This data set lists the Poisson's ratio, static permittivity, shear modulus and formation energy of 11 crystals that contain indium, all calculated with PBE in VASP.

```json
[
  {"crystal": "YScAlInN4", "structure": "P2/m", "Poisson's ratio": 0.27, "static relative permittivity": 44.03, "shear modulus (GPa)": 99.59, "formation energy (eV/atom)": -1.017},
  {"crystal": "ScAl2InO6", "structure": "R3", "Poisson's ratio": 0.27, "static relative permittivity": 15.05, "shear modulus (GPa)": 95.48, "formation energy (eV/atom)": -2.698},
  {"crystal": "AlInO3", "structure": "R32", "Poisson's ratio": 0.30, "static relative permittivity": 13.95, "shear modulus (GPa)": 84.44, "formation energy (eV/atom)": -2.199},
  {"crystal": "ScAl2InN4", "structure": "P3m1", "Poisson's ratio": 0.30, "static relative permittivity": 11.29, "shear modulus (GPa)": 70.35, "formation energy (eV/atom)": -0.981},
  {"crystal": "ScIn3O6", "structure": "R3", "Poisson's ratio": 0.32, "static relative permittivity": 15.37, "shear modulus (GPa)": 63.34, "formation energy (eV/atom)": -2.035},
  {"crystal": "Mg2In2O5", "structure": "P6_3/mmc", "Poisson's ratio": 0.34, "static relative permittivity": 14.32, "shear modulus (GPa)": 43.80, "formation energy (eV/atom)": -1.994},
  {"crystal": "AlInP2", "structure": "P3m1", "Poisson's ratio": 0.27, "static relative permittivity": 11.87, "shear modulus (GPa)": 37.12, "formation energy (eV/atom)": -0.397},
  {"crystal": "Sc2AlInN4", "structure": "Cm", "Poisson's ratio": 0.24, "static relative permittivity": 47.74, "shear modulus (GPa)": 123.24, "formation energy (eV/atom)": -1.075},
  {"crystal": "YScIn2N4", "structure": "Pmm2", "Poisson's ratio": 0.27, "static relative permittivity": 66.51, "shear modulus (GPa)": 89.75, "formation energy (eV/atom)": -0.727},
  {"crystal": "ScInN2", "structure": "P3m1", "Poisson's ratio": 0.33, "static relative permittivity": 13.36, "shear modulus (GPa)": 47.92, "formation energy (eV/atom)": -0.775},
  {"crystal": "InAlN2", "structure": "R-3m", "Poisson's ratio": 0.24, "static relative permittivity": 32.49, "shear modulus (GPa)": 122.83, "formation energy (eV/atom)": -0.315}
]
```

The static permittivity ranges from 11.29 for ScAl2InN4 up to 66.51 for YScIn2N4. The shear moduli and static permittivities in the table broadly rise together, so that a crystal with a higher shear modulus usually also has a higher static permittivity.

Set against Mg2In2O5, ScAl2InN4 breaks the pattern: with 70.35 GPa its shear modulus is higher than the 43.80 GPa of Mg2In2O5, but with 11.29 its static permittivity is lower than the 14.32 of Mg2In2O5. Another case of this kind involves InAlN2 and YScIn2N4. With 122.83 GPa, the shear modulus of InAlN2 is higher than the 89.75 GPa found for YScIn2N4, and yet the static permittivity of InAlN2 (32.49) is lower than that of YScIn2N4 (66.51).